# Maximum gap near the Fermi level and distance to the site's neighbours in a set of point defects in crystals that contain indium

Below are maximum gap near the Fermi level and distance to the site's neighbours for 12 point defects in crystals that contain indium. They come from calculations with PBEsol, carried out in the unnamed plane-wave code.

```
crystal    crystal structure                                                                defect  max. gap near the Fermi level (eV)  mean distance to neighbours (Å)
Al3InAs3P                 Pm                                            Zn-doped, cell of 32 atoms                               1.127                           2.4212
ScInN2                  C2/m                                             O-doped, cell of 32 atoms                               1.516                           2.3267
In2Si2O7                C2/m                                            Sb-doped, cell of 55 atoms                               1.948                           2.2729
InCuO2                  R-3m                                                               6.25% S                               0.358                           1.9866
In2SeS                     –                                     Sb-doped, sheet, cell of 32 atoms                               1.145                           2.7501
InB2N3                Cmc2_1                                            Be-doped, cell of 48 atoms                               1.013                           1.7577
ScInCu2O4              P-3m1    Cd-doped, −1% biaxial strain in the (0001) plane, cell of 32 atoms                               1.212                           2.2504
InBiS3                     –                                     Ge-doped, sheet, cell of 35 atoms                               0.625                           2.6337
Al2GaInO6                 Cm                                            Sn-doped, cell of 40 atoms                               2.437                           2.1012
GaInO3                  C2/m                                                                25% Zn                               1.514                           1.9311
InPS4                     C2  As-doped, +0.75% biaxial strain in the (100) plane, cell of 30 atoms                               2.003                           2.1851
In2O3                   R-3c                                            Bi-doped, cell of 40 atoms                               0.940                           2.3255
```

Knowing the distance to the site's neighbours of a crystal here says little about its maximum gap near the Fermi level. Averaged over the 3 crystals that contain sulfur, the distance to the site's neighbours is 2.5230 Å. For the rest it is 2.1526 Å.